### Computed lattice parameter b, density, lattice parameter a and formation energy of crystals of space group P1 that contain oxygen

Below are the lattice parameter b, density, lattice parameter a and formation energy of 14 crystals of space group P1 that contain oxygen. None of these numbers are measured. They come from SevenNet-0+D3(BJ) calculations done in SevenNet 0.13.0.

```json
[
  {"crystal": "Ta5NbO15", "b (Å)": 7.1953, "density (g/cm³)": 7.49, "a (Å)": 7.018, "formation energy (eV/atom)": -2.7630},
  {"crystal": "TaNbO5", "b (Å)": 7.2069, "density (g/cm³)": 6.37, "a (Å)": 7.065, "formation energy (eV/atom)": -2.6527},
  {"crystal": "Bi3As5O12", "b (Å)": 5.3931, "density (g/cm³)": 6.09, "a (Å)": 4.446, "formation energy (eV/atom)": -1.2606},
  {"crystal": "ZnBe2Cd3O6", "b (Å)": 5.6488, "density (g/cm³)": 5.97, "a (Å)": 5.633, "formation energy (eV/atom)": -1.5945},
  {"crystal": "TaNb5O15", "b (Å)": 7.2417, "density (g/cm³)": 5.29, "a (Å)": 7.072, "formation energy (eV/atom)": -2.5484},
  {"crystal": "Sb3As5O12", "b (Å)": 5.4835, "density (g/cm³)": 4.77, "a (Å)": 4.463, "formation energy (eV/atom)": -1.2943},
  {"crystal": "ScInSiGeO7", "b (Å)": 5.4801, "density (g/cm³)": 4.53, "a (Å)": 4.839, "formation energy (eV/atom)": -2.4912},
  {"crystal": "SiGe3N4O2", "b (Å)": 5.4153, "density (g/cm³)": 4.16, "a (Å)": 5.069, "formation energy (eV/atom)": -0.9248},
  {"crystal": "YScSiGeO7", "b (Å)": 5.5114, "density (g/cm³)": 4.10, "a (Å)": 4.798, "formation energy (eV/atom)": -2.9858},
  {"crystal": "Si3GeN4O2", "b (Å)": 5.2875, "density (g/cm³)": 3.30, "a (Å)": 4.925, "formation energy (eV/atom)": -1.4770},
  {"crystal": "Li4SiGe3O10", "b (Å)": 5.9163, "density (g/cm³)": 3.24, "a (Å)": 4.934, "formation energy (eV/atom)": -2.1299},
  {"crystal": "Ti2Si3SnO12", "b (Å)": 5.7661, "density (g/cm³)": 2.94, "a (Å)": 5.200, "formation energy (eV/atom)": -2.6517},
  {"crystal": "Li4Si3GeO10", "b (Å)": 5.8471, "density (g/cm³)": 2.72, "a (Å)": 4.834, "formation energy (eV/atom)": -2.5154},
  {"crystal": "SiO2", "b (Å)": 7.1112, "density (g/cm³)": 1.94, "a (Å)": 4.926, "formation energy (eV/atom)": -2.8029}
]
```

TaNb5O15 has the largest lattice parameter a, at 7.072 Å, while Bi3As5O12 has the smallest, at 4.446 Å. The lattice parameter b and the lattice parameter a broadly move together here. A larger lattice parameter b usually means a larger lattice parameter a, though not in every case.

Li4Si3GeO10 goes against this. Its lattice parameter b is larger than that of SiGe3N4O2 (5.8471 Å against 5.4153 Å), yet its lattice parameter a is smaller (4.834 Å against 5.069 Å). If you take only the 3 crystals that contain niobium, their mean lattice parameter a is 7.052 Å. For the others it is 4.915 Å.